### Distance to the site's neighbours and change in volume per atom computed for a set of point defects in crystals that contain tin

Computed values of the distance to the site's neighbours and change in volume per atom are given for 15 point defects in crystals that contain tin. We used MACE-MPA-0 within MACE.

```
crystal,crystal structure,defect,mean distance to neighbours (Å),change in volume (%)
VSn2,Fddd,12.5% Sb,3.277,-0.27
Si6SnC,R3m,"Sb-doped, cell of 32 atoms",2.679,6.32
CdSnS3,R32,"Hf-doped, cell of 30 atoms",2.569,-0.36
ScAuSn,half-Heusler,"Mn-doped, cell of 24 atoms",2.773,-0.85
ZnSnO3,R-3,"Ge-doped, cell of 40 atoms",1.957,-1.45
HfSi2SnO8,I-4m2,"Al-doped, cell of 36 atoms",1.753,0.56
IrSn2,fluorite,12.5% Pt,2.815,0.81
ZnSnP2,I-42d,"Cr-doped, cell of 32 atoms",2.318,-1.78
Si2GeSnO8,Cmm2,"In-doped, cell of 24 atoms",2.105,7.01
HfSn3S8,R-3m,6.25% Cl,2.784,2.23
Si2GeSn3N8,Pm,"B-doped, cell of 28 atoms",1.787,-0.39
Si2GeSn,Pmm2,"Mn-doped, cell of 32 atoms",2.448,0.67
Si5Sn3,P3m1,20% P,2.491,-0.86
CuAg2Sn,Pmm2,25% As,2.890,-1.73
Mg4ZrSnO8,P2/m,12.5% Bi,2.388,6.68
```

The distance to the site's neighbours spans from 1.753 Å for Al-doped HfSi2SnO8 to 3.277 Å for VSn2 with 12.5% Sb. No systematic dependence of the distance to the site's neighbours on the change in volume per atom appears in these data.